The table lists the density of states near the Fermi level, volume per atom and density of 10 crystals that contain palladium, calculated with rSCAN in VASP. No calculation was needed for the mean atomic mass, which followed from the formula.

| crystal | structure | DOS within 0.2 eV of the Fermi level (states/eV per atom) | mean atomic mass (u) | volume per atom (Å³) | density (g/cm³) |
|---|---|---|---|---|---|
| PdTe2 | CdI2 type | 0.46 | 120.5 | 25.2 | 7.94 |
| PdTe | NiAs type | 0.52 | 117.0 | 21.8 | 8.93 |
| PdPtGe2 | Pmc2_1 | 0.25 | 111.7 | 16.3 | 11.37 |
| InPd | CsCl type | 0.32 | 110.6 | 17.5 | 10.49 |
| BaPd2As2 | I4/mmm | 0.44 | 100.0 | 21.4 | 7.78 |
| In2NiPd | P3m1 | 0.60 | 98.7 | 18.3 | 8.95 |
| GaPd2 | P-62m | 0.44 | 94.2 | 14.7 | 10.63 |
| SrPd2As2 | I4/mmm | 0.38 | 90.1 | 19.9 | 7.52 |
| CaPd2As2 | I4/mmm | 0.36 | 80.6 | 18.9 | 7.07 |
| Ni3Pd3Si2Ge | P-6 | 0.24 | 69.3 | 12.8 | 9.03 |

PdPtGe2 had the highest density, at 11.37 g/cm³, and CaPd2As2 the lowest, at 7.07 g/cm³. The density mostly fell as the volume per atom rose across the table. PdTe2 (volume per atom 25.2 Å³, density 7.94 g/cm³) and CaPd2As2 (volume per atom 18.9 Å³, density 7.07 g/cm³) did not fit: the crystal with the larger volume per atom had the higher density. Density is mean atomic mass divided by volume per atom. For PdTe2 the larger volume per atom was outweighed by heavier atoms, 120.5 u on average compared with 80.6 u for CaPd2As2, so PdTe2 was the denser of the two. Likewise, PdTe showed the larger volume per atom (21.8 Å³, compared with 19.9 Å³ for SrPd2As2), while its density was higher (8.93 g/cm³, compared with 7.52 g/cm³). Despite a larger volume per atom, PdTe exceeded SrPd2As2 in density. The heavier average atom of PdTe, 117.0 u against 90.1 u, explained this, as density is the mean atomic mass over the volume per atom. Averaged over the 3 crystals that contain arsenic, the density was 7.46 g/cm³, against 9.62 g/cm³ for the rest.